# Crystals of space group C2/m that contain oxygen: band gap and effective electron mass

I ran vdW-DF-cx calculations in SIESTA for 6 crystals of space group C2/m that contain oxygen. The table gives their band gap and effective electron mass. The crystal structures had been relaxed beforehand with r2SCAN, a different method from the one used here. The mean atomic mass is simply taken from the composition.

```json
[
  {"crystal": "TlCu7O4", "band gap (eV)": 0.7, "mean atomic mass (u)": 59, "electron mass (mₑ)": 0.2},
  {"crystal": "InCu7O4", "band gap (eV)": 0.4, "mean atomic mass (u)": 52, "electron mass (mₑ)": 0.2},
  {"crystal": "NaCu7O4", "band gap (eV)": 0.8, "mean atomic mass (u)": 44, "electron mass (mₑ)": 1.5},
  {"crystal": "LiCu7O4", "band gap (eV)": 0.9, "mean atomic mass (u)": 43, "electron mass (mₑ)": 2.0},
  {"crystal": "YAl3O6", "band gap (eV)": 4.6, "mean atomic mass (u)": 27, "electron mass (mₑ)": 0.4},
  {"crystal": "Mg4NiO5", "band gap (eV)": 1.4, "mean atomic mass (u)": 24, "electron mass (mₑ)": 2.6}
]
```

Mean atomic mass and band gap mostly move in opposite directions. Where the mean atomic mass is higher, the band gap is usually smaller. Against this, TlCu7O4 has a higher mean atomic mass than InCu7O4 (59 u against 52 u). Its band gap, 0.7 eV, is larger than that of InCu7O4, 0.4 eV. The band gap of YAl3O6 is the largest here, 4.6 eV. The band gap of InCu7O4 is the smallest, 0.4 eV.